The table below lists the work function, density of states near the Fermi level and net spin moment per atom of 7 films that contain cobalt. All values were calculated with vdW-DF-cx in SIESTA 5.4.2. The geometries used here come from an earlier relaxation with PBEsol.

| crystal | crystal structure | film | work function (eV) | DOS within 0.2 eV of the Fermi level (states/eV per atom) | net moment per atom (μB) |
|---|---|---|---|---|---|
| CoRh(11-20) | WC type | 3.9 Å | 4.2 | 1.539 | 1.29 |
| Co2CuAg(010) | Cm | 3.9 Å | 4.2 | 1.072 | 0.89 |
| InCo(110) | CsCl type | 8.7 Å | 4.5 | 1.077 | 0.13 |
| Fe3Co2Ni5(110) | – | 9 Å, Co at the surface | 4.5 | 1.028 | 1.47 |
| MnGaCo2(110) | Heusler | 6.0 Å | 4.6 | 1.018 | 1.11 |
| Fe5CoNi2(010) | Cmm2 | 7.7 Å | 4.7 | 1.047 | 2.00 |
| CoCu(100) | C2/m | 16.2 Å | 4.8 | 0.961 | 0.76 |

The net spin moment per atom ranges from 0.13 μB for InCo(110) to 2.00 μB for Fe5CoNi2(010). The net spin moment per atom does not follow the work function in any evident way.